# Calcium-doped crystals: distance to the site's neighbours, maximum gap near the Fermi level and substitution energy

For 10 calcium-doped crystals, the table gives the distance to the site's neighbours, maximum gap near the Fermi level and substitution energy as calculated with PBEsol in VASP 6.6.1.

```
crystal      crystal structure                                                               defect  mean distance to neighbours (Å)  max. gap near the Fermi level (eV)  substitution energy (eV)
Y2Sc2AlN5                  R3m                                           Ca-doped, cell of 30 atoms                           2.4199                               0.237                     2.409
CsRbInAgBr6              F-43m                                           Ca-doped, cell of 40 atoms                           2.7756                               0.318                    −4.196
Sc2AlN3                   Immm                                           Ca-doped, cell of 30 atoms                           2.3139                               0.608                     3.655
KMgP                      Cmme  Ca-doped, −4.5% biaxial strain in the (110) plane, cell of 24 atoms                           3.4213                               1.591                     0.563
LiNbO2                P6_3/mmc                                           Ca-doped, cell of 32 atoms                           2.2187                               1.634                     1.476
ScIn3O6                     R3                                           Ca-doped, cell of 40 atoms                           2.2978                               2.026                     4.027
NaLaTi2O6                I-42m                                           Ca-doped, cell of 40 atoms                           2.6851                               2.202                    −2.456
SrO                  rock salt                                           Ca-doped, cell of 32 atoms                           2.4900                               3.160                    −0.257
La2YAlO6                   R-3                                           Ca-doped, cell of 40 atoms                           2.2513                               4.350                     3.649
CsKH2F4                   I422                                           Ca-doped, cell of 32 atoms                           2.4000                               6.094                     0.756
```

On the whole, the substitution energy is lower where the distance to the site's neighbours is larger. Compare Ca-doped Sc2AlN3 and Ca-doped LiNbO2: the distance to the site's neighbours of Ca-doped Sc2AlN3 is larger (2.3139 Å against 2.2187 Å), but its substitution energy is higher (3.655 eV against 1.476 eV).

All defects are neutral. Their energies refer to atoms exchanged with the pure elements.